**Summary of density of states near the Fermi level and work function for films with (10-10) faces that contain platinum**

For 10 films with (10-10) faces that contain platinum, the density of states near the Fermi level and work function were calculated with PBE, using CP2K. The results are given in the table below. All calculations used structures that had been relaxed beforehand with PBEsol.

\begin{tabular}{lrrrr}
\hline
crystal & crystal structure & film & DOS within 0.2 eV of the Fermi level (states/eV per atom) & work function (eV) \\
\hline
PtRh(10-10) & R-3m & 5.5 Å & 1.8 & 5.14 \\
Pt2Ge(10-10) & P-62m & 11.8 Å & 0.3 & 4.97 \\
PtTeSe(10-10) & P-3m1 & 10.2 Å & 0.3 & 4.90 \\
Cu5Pt(10-10) & P-3m1 & 6.8 Å & 0.4 & 4.83 \\
Al3Pt2(10-10) & P-3m1 & 10.9 Å & 0.3 & 4.78 \\
Pd3PtTe4(10-10) & P-3m1 & 7.2 Å & 0.5 & 4.65 \\
CrPtSb2(10-10) & P-3m1 & 10.7 Å & 0.4 & 4.61 \\
PtTe(10-10) & NiAs type & 14.6 Å & 0.6 & 4.57 \\
PtTe2(10-10) & CdI2 type & 7.0 Å & 0.2 & 4.37 \\
PtPb(10-10) & NiAs type & 11.2 Å & 0.5 & 4.03 \\
\hline
\end{tabular}

The density of states near the Fermi level ranges from 0.2 states/eV per atom for PtTe2(10-10) to 1.8 states/eV per atom for PtRh(10-10). There is no clear connection between the density of states near the Fermi level and the work function of these crystals.